## Results for crystals of space group P3_221 that contain oxygen: volume per atom and density

The table lists volume per atom and density for 7 crystals of space group P3_221 that contain oxygen, calculated with PET-OMat-S in UPET. The mean atomic mass is not a calculated result. It follows from the formula.

| crystal | volume per atom (Å³) | density (g/cm³) | mean atomic mass (u) |
|---|---|---|---|
| HfO2 | 24.9 | 4.687 | 70 |
| TiO2 | 20.2 | 2.184 | 27 |
| SnO2 | 18.0 | 4.633 | 50 |
| GeO2 | 14.4 | 4.024 | 35 |
| AlPO4 | 13.7 | 2.464 | 20 |
| SiO2 | 13.3 | 2.502 | 20 |
| CO2 | 7.4 | 3.281 | 15 |

The volume per atom spans 7.4 Å³ (CO2) to 24.9 Å³ (HfO2). In most cases a higher mean atomic mass comes with a larger volume per atom. The comparison between SnO2 and TiO2 breaks the pattern. The mean atomic mass is 50 u for SnO2 and 27 u for TiO2, but the volume per atom of SnO2, 18.0 Å³, is smaller than the 20.2 Å³ found for TiO2.